Computed density, volume per atom, band gap and Young's modulus for crystals that contain mercury

Calculated values of density, volume per atom, band gap and Young's modulus for 10 crystals that contain mercury are given below. All runs used PBEsol in VASP 6.6.1.

| crystal | structure | density (g/cm³) | volume per atom (Å³) | band gap (eV) | Young's modulus (GPa) |
|---|---|---|---|---|---|
| K2HgO2 | I4/mmm | 4.886 | 21.1 | 2.2 | 41 |
| Cs2HgO2 | I4/mmm | 5.961 | 27.8 | 2.1 | 26 |
| Al2HgTe4 | P-42m | 5.723 | 31.7 | 0.8 | 42 |
| Zn3HgTe4 | P3m1 | 6.374 | 29.5 | 0.4 | 53 |
| Cd5HgSe3S3 | P3m1 | 5.701 | 26.6 | 0.3 | 44 |
| Zn3HgSe4 | P3m1 | 6.176 | 23.9 | 0.2 | 61 |
| HgPt3O6 | Cmmm | 12.336 | 11.9 | 0.2 | 189 |
| Hg3PbTe4 | P-43m | 7.291 | 37.6 | 0.0 | 13 |
| Zn2Hg2TeS3 | P3m1 | 6.471 | 24.2 | 0.0 | 47 |
| LiHgAs | half-Heusler | 7.606 | 20.6 | 0.0 | 66 |

Of the crystals in the table, HgPt3O6 had the highest Young's modulus (189 GPa) and Hg3PbTe4 the lowest Young's modulus (13 GPa). The table showed a tendency for the volume per atom to be smaller in crystals whose Young's modulus was higher.

One case ran the other way: Zn3HgTe4, with the higher Young's modulus (53 GPa against 41 GPa for K2HgO2), had a volume per atom of 29.5 Å³, larger than the 21.1 Å³ of K2HgO2. Al2HgTe4 and Cs2HgO2 also went against the trend. Al2HgTe4 had the higher Young's modulus of the two (42 GPa against 26 GPa), but its volume per atom was larger, at 31.7 Å³ against 27.8 Å³ for Cs2HgO2.